**Calculated densities of states near the Fermi level of crystals that contain tellurium**

The table lists the densities of states near the Fermi level of 7 crystals that contain tellurium, as calculated with PBE in VASP 6.6.1. All calculations use crystal structures that had previously been relaxed with r2SCAN. The mean atomic mass follows from the chemical formula alone and is not a result of the calculations.

```
crystal,mean atomic mass (u),DOS within 0.2 eV of the Fermi level (states/eV per atom)
Zn2TeSe (R-3m),84.3,0.336
Cd4TeSeS2 (C2/m),90.0,0.166
BePbTeC (I2_12_12_1),89.0,0.395
Cd2TeSe (R-3m),107.8,0.324
Ga2In2Te3Se (Pmm2),103.9,0.419
TiBeTeC (I2_12_12_1),49.1,0.574
Hg2TeSe (R-3m),151.9,0.602
```

- Of all crystals listed, Hg2TeSe has the highest density of states near the Fermi level (0.602 states/eV per atom), while Cd4TeSeS2 has the lowest (0.166 states/eV per atom).
- Knowing the density of states near the Fermi level of a crystal in this table gives no clear indication of its mean atomic mass.
- The series Zn2TeSe 0.336 states/eV per atom, Cd2TeSe 0.324 states/eV per atom, Hg2TeSe 0.602 states/eV per atom exchanges one element for the next member of its group, but the density of states near the Fermi level does not change monotonically along it.